We calculated the electron affinity and surface energy of 10 films that contain sulfur with r2SCAN+D3(BJ) in the unnamed plane-wave code. The results are collected in the table.

| crystal | crystal structure | film | electron affinity (eV) | surface energy (J/m²) |
|---|---|---|---|---|
| GaInS3(11-20) | R3c | 6.4 Å | 4.86 | 0.537 |
| Ag2SnSeS2(100) | Cmc2_1 | 12.2 Å | 4.39 | 0.330 |
| CdSO4(100) | Pmn2_1 | 16.3 Å | 4.26 | 0.618 |
| ZnCdSeS(11-20) | R3m | 12.0 Å | 3.99 | 0.417 |
| BaTiS4(001) | C2/c | 11.1 Å | 3.90 | 0.398 |
| ZnCd2Se2S(100) | I-4m2 | 6.3 Å | 3.85 | 0.567 |
| LiCuS(11-20) | P6_3/mmc | 9.7 Å | 3.09 | 0.892 |
| KYS2(11-20) | R-3m | 6.1 Å | 2.29 | 0.982 |
| La4S3N2(100) | Pnnm | 13.6 Å | 2.29 | 1.348 |
| LaSO(110) | Cmce | 8.0 Å | 1.62 | 1.158 |

The largest electron affinity belongs to GaInS3(11-20) (4.86 eV). The smallest belongs to LaSO(110) (1.62 eV). The electron affinity and the surface energy tend to run in opposite directions: a larger electron affinity usually comes with a lower surface energy. GaInS3(11-20) does not follow this tendency: its electron affinity is larger than that of BaTiS4(001) (4.86 eV compared with 3.90 eV), yet its surface energy is higher (0.537 J/m² compared with 0.398 J/m²).